Computed distance to the site's neighbours, change in volume per atom and density of states near the Fermi level for phosphorus-doped crystals that contain carbon

Listed below are the distance to the site's neighbours, change in volume per atom and density of states near the Fermi level of 15 phosphorus-doped crystals that contain carbon, as calculated in VASP 6.6.1 with r2SCAN.

| crystal | crystal structure | defect | mean distance to neighbours (Å) | change in volume (%) | DOS within 0.4 eV of the Fermi level (states/eV per atom) |
|---|---|---|---|---|---|
| ZrHfAl4C5 | R3m | P-doped, cell of 33 atoms | 2.288 | 3.563 | 0.11 |
| HfC | rock salt | P-doped, cell of 32 atoms | 2.455 | 2.654 | 0.13 |
| Si3Ge2Sn2C3 | P3m1 | P-doped, cell of 30 atoms | 1.861 | -2.713 | 0.15 |
| ZrHfCN | R3m | P-doped, cell of 28 atoms | 2.464 | 3.080 | 0.23 |
| HfTiCN | P4mm | P-doped, cell of 32 atoms | 2.374 | 3.031 | 0.25 |
| Zr3HfCN3 | P3m1 | P-doped, cell of 32 atoms | 2.449 | 2.621 | 0.25 |
| NbSi3C4 | P3m1 | P-doped, cell of 32 atoms | 1.820 | -0.608 | 0.26 |
| TaC | I4/mmm | P-doped, −1.6% biaxial strain in the (001) plane, cell of 32 atoms | 2.383 | 1.460 | 0.28 |
| HfTa3C4 | Pm-3m | P-doped, cell of 32 atoms | 2.424 | 2.853 | 0.30 |
| TiTaC2 | R-3m | P-doped, cell of 28 atoms | 2.377 | 3.340 | 0.30 |
| Ti3SiC2 | P6_3/mmc | P-doped, cell of 48 atoms | 2.288 | 1.888 | 0.32 |
| TiNbC2 | R-3m | P-doped, cell of 28 atoms | 2.378 | 3.349 | 0.32 |
| TiTaCN | R3m | P-doped, cell of 28 atoms | 2.373 | 3.675 | 0.35 |
| NbWC2 | P-6m2 | P-doped, cell of 32 atoms | 2.404 | 3.149 | 0.35 |
| Zr3CN | R3c | P-doped, cell of 30 atoms | 2.497 | 3.124 | 0.58 |

No clear connection between the distance to the site's neighbours and the change in volume per atom can be discerned in these data. A mean distance to the site's neighbours of 1.990 Å is found for the 3 crystals that contain silicon, compared with 2.405 Å for the rest of the table. Among these crystals, the distance to the site's neighbours is largest for P-doped Zr3CN (2.497 Å) and smallest for P-doped NbSi3C4 (1.820 Å).